The following table gives calculated values of volume per atom and Fermi velocity for 11 crystals that contain palladium. All values were obtained with PBE in Quantum ESPRESSO 7.5.

| crystal | volume per atom (Å³) | mean Fermi velocity (×10⁵ m/s) |
|---|---|---|
| MnCoCuPd (Pmm2) | 13.15 | 3.030 |
| CoPdSO (R3m) | 13.20 | 2.884 |
| CoNiPd2 (Pmm2) | 13.34 | 2.780 |
| CoPd (P4/mmm) | 13.37 | 3.116 |
| Li2AlPd (F-43m) | 14.21 | 8.366 |
| PdPt (R-3m) | 15.42 | 3.172 |
| Pd2Si (antifluorite) | 15.70 | 7.198 |
| Au2PdPt (P2/m) | 16.61 | 4.929 |
| HgPd2Pt (C2/m) | 16.67 | 3.060 |
| PdSb (rock salt) | 21.46 | 10.456 |
| Pd2BiSb (P-6m2) | 22.30 | 7.843 |

The table shows a broad tendency for the volume per atom to follow the Fermi velocity: where the Fermi velocity is higher, the volume per atom is usually larger too. Li2AlPd departs from this trend. Its Fermi velocity is higher than that of HgPd2Pt (8.366 ×10⁵ m/s against 3.060 ×10⁵ m/s), yet its volume per atom is smaller (14.21 Å³ against 16.67 Å³).

The volume per atom ranges from 13.15 Å³ for MnCoCuPd to 22.30 Å³ for Pd2BiSb. A mean volume per atom of 13.27 Å³ is found for the 4 crystals that contain cobalt, as against 17.48 Å³ for the rest of the table.